Here we summarize rSCAN calculations in VASP 6.6.1 of the band gaps for 8 crystals of space group Pmc2_1. Structure relaxation had been done separately, with PBEsol. The mean atomic mass is included for reference and follows from the formula, not from any calculation.

\begin{tabular}{lrr}
\hline
crystal & band gap (eV) & mean atomic mass (u) \\
\hline
Pd2SiGe & 0.00 & 78 \\
TiWSi2 & 0.00 & 72 \\
Cu2BrCl & 1.04 & 61 \\
Ni4Si3Ge & 0.00 & 49 \\
CoCuSi2 & 0.00 & 45 \\
LiMnSnO4 & 0.62 & 35 \\
Li2BrCl & 5.98 & 32 \\
KHS & 3.42 & 24 \\
\hline
\end{tabular}

The mean atomic mass and the band gap tend to move in opposite directions, so a higher mean atomic mass usually comes with a smaller band gap. Compare Cu2BrCl and CoCuSi2. The mean atomic mass is higher for Cu2BrCl (61 u against 45 u), but the band gap of Cu2BrCl is larger (1.04 eV against 0.00 eV), contrary to the trend. If we split the table, the 4 crystals that contain silicon come to a mean band gap of 0.00 eV, compared with 2.77 eV for the remaining ones.